The formation energy and maximum atomic spin moment shown for the following 7 crystals that contain nickel were obtained by calculation, with PBE as the method and VASP 6.6.1 as the code.

| crystal | structure | formation energy (eV/atom) | max. spin moment of an atom (μB) |
|---|---|---|---|
| MnFeNi4Pt2 | C2/m | -0.18 | 3.4 |
| Ni5CuRu | P-6m2 | 0.09 | 0.7 |
| MnFeNi2Ge2 | P-3m1 | -0.21 | 3.1 |
| La3Ni3P7 | Amm2 | -0.91 | 0.0 |
| Nb6Ni6C | Fd-3m | -0.29 | 0.0 |
| Mg4Co3Ni5 | P6_3/mmc | -0.15 | 1.4 |
| YMn4Ni | Cmcm | 0.17 | 3.5 |

Among these crystals, YMn4Ni has the highest formation energy (0.17 eV/atom) and La3Ni3P7 the lowest (-0.91 eV/atom). In most cases, a crystal whose formation energy is higher also has a larger maximum atomic spin moment. For Ni5CuRu and MnFeNi4Pt2, the relation is reversed. The formation energy of Ni5CuRu is higher (0.09 eV/atom against -0.18 eV/atom), but its maximum atomic spin moment is smaller (0.7 μB against 3.4 μB).